### Maximum shift of a host atom, outward shift of the neighbours and defect formation energy of niobium vacancies

We calculated the maximum shift of a host atom, outward shift of the neighbours and defect formation energy of 19 niobium vacancies at the PET-OMat-S level with UPET. The values are listed in the table below.

\begin{tabular}{lrrrrr}
\hline
crystal & crystal structure & defect & max. shift of a host atom (Å) & mean outward shift of neighbours (Å) & defect formation energy (eV) \\
\hline
Nb2CrB2 & P4/mbm & Nb vacancy, cell of 29 atoms & 0.033 & 0.0 & 5.5 \\
TaNbN & P3m1 & Nb vacancy, cell of 26 atoms & 0.040 & 0.0 & 2.2 \\
TiNbB4 & P6/mmm & Nb vacancy, cell of 53 atoms & 0.042 & 0.0 & 2.9 \\
YNbB4 & Pmmm & Nb vacancy, cell of 23 atoms & 0.051 & 0.0 & 4.5 \\
TaNb2P3 & Cm & Nb vacancy (site 4 of 4), cell of 35 atoms & 0.066 & 0.0 & 3.7 \\
TaNbN2 & P-3m1 & Nb vacancy, cell of 31 atoms & 0.068 & 0.0 & 1.2 \\
Hf2Nb3WN6 & P3m1 & Nb vacancy (site 2 of 3), cell of 47 atoms & 0.068 & 0.1 & 0.8 \\
Nb2AlC & P6\_3/mmc & Nb vacancy, cell of 31 atoms & 0.075 & 0.0 & 3.9 \\
TaNb3N4 & Pmm2 & Nb vacancy (site 3 of 3), cell of 31 atoms & 0.078 & 0.1 & 1.3 \\
Nb2AsC & P6\_3/mmc & Nb vacancy, cell of 31 atoms & 0.083 & 0.0 & 3.2 \\
Nb2SnC & P6\_3/mmc & Nb vacancy, cell of 31 atoms & 0.085 & 0.0 & 2.7 \\
Nb2N & P-31m & Nb vacancy, cell of 26 atoms & 0.100 & 0.0 & 2.3 \\
NbSi2 & I4/mmm & Nb vacancy, cell of 26 atoms & 0.127 & 0.1 & 3.0 \\
Nb3Rh & Pm-3n & Nb vacancy, cell of 31 atoms & 0.141 & 0.0 & 2.5 \\
Nb5Se4 & I4/m & Nb vacancy (12-fold site), cell of 26 atoms & 0.147 & 0.0 & 1.6 \\
TaNb2Ru9 & P4/mmm & Nb vacancy, cell of 23 atoms & 0.156 & -0.1 & 4.1 \\
Nb2VSi6 & C222 & Nb vacancy, cell of 35 atoms & 0.167 & -0.1 & 3.9 \\
Nb5C2N3 & Cm & Nb vacancy (site 5 of 5), cell of 29 atoms & 0.193 & 0.2 & 4.7 \\
Ti3NbSi4 & Pmmm & Nb vacancy, cell of 31 atoms & 0.349 & -0.1 & 1.7 \\
\hline
\end{tabular}

The maximum shift of a host atom ranges from 0.033 Å for the Nb vacancy in Nb2CrB2 to 0.349 Å for the Nb vacancy in Ti3NbSi4. No clear relation between the maximum shift of a host atom and the outward shift of the neighbours is apparent in this table. The 3 crystals that contain silicon have a mean maximum shift of a host atom of 0.214 Å, compared with 0.089 Å for the remainder. The defect energies correspond to neutral defects, referenced to the pure elements for any atoms added or removed.